# The distance to the site's neighbours, change in volume per atom and substitution energy of some point defects in crystals that contain sulfur

The table lists the distance to the site's neighbours, change in volume per atom and substitution energy of 14 point defects in crystals that contain sulfur. All values were calculated with r2SCAN+D3(BJ)-ATM in the unnamed code.

```
crystal     crystal structure                                                                defect  mean distance to neighbours (Å)  change in volume (%)  substitution energy (eV)
In5AgSe4S4              P-42m                                            Zr-doped, cell of 28 atoms                             2.50                 0.904                     -1.02
ZrMoS4                  P-6m2  Cl-doped, −1.6% biaxial strain in the (0001) plane, cell of 24 atoms                             2.61                 0.347                     -0.87
NbPS4                     I-4                                            Mo-doped, cell of 48 atoms                             2.29                -0.450                      1.12
ZrSeS                    P3m1                                             I-doped, cell of 27 atoms                             3.00                 1.618                      0.31
ScS                 rock salt                                             Y-doped, cell of 54 atoms                             2.68                 0.775                     -0.11
ZnS                    P6_3mc                                             C-doped, cell of 32 atoms                             2.06                -2.425                      6.46
ZrHf2S6                 P-3m1                                            As-doped, cell of 36 atoms                             2.70                -0.308                      3.04
CuInS2                  I-42d                                            Nb-doped, cell of 32 atoms                             2.42                -0.570                      0.39
Sb2AsS2                  C2/m                                            Bi-doped, cell of 30 atoms                             2.86                 2.466                      0.26
GaS                  P6_3/mmc                                            Sb-doped, cell of 32 atoms                             2.61                 2.275                      2.98
CdS                  wurtzite                                            Sn-doped, cell of 48 atoms                             2.75                 1.215                      1.61
TaMoTeS3                 P3m1                                            Bi-doped, cell of 24 atoms                             2.70                 4.621                      4.68
ZrHf3Se3S5                 Cm                                             V-doped, cell of 24 atoms                             2.49                -2.123                      2.87
PdS                    P4_2/m                                            Cl-doped, cell of 32 atoms                             2.43                 0.775                      0.43
```

The change in volume per atom is largest for Bi-doped TaMoTeS3, at 4.621 %. It is smallest for C-doped ZnS, at -2.425 %. There is a trend in the table. Crystals with a larger distance to the site's neighbours tend to have a larger change in volume per atom. The trend does not hold for As-doped ZrHf2S6 and Zr-doped In5AgSe4S4. As-doped ZrHf2S6 has a distance to the site's neighbours of 2.70 Å and Zr-doped In5AgSe4S4 one of 2.50 Å. Still, the change in volume per atom of As-doped ZrHf2S6 is smaller: -0.308 % against 0.904 %. For distance to the site's neighbours, Y-doped ScS and Bi-doped TaMoTeS3 are almost equal (2.68 Å and 2.70 Å). For change in volume per atom, they are clearly apart (0.775 % and 4.621 %). The defects carry no charge. Their energies count atoms as exchanged with the pure elements.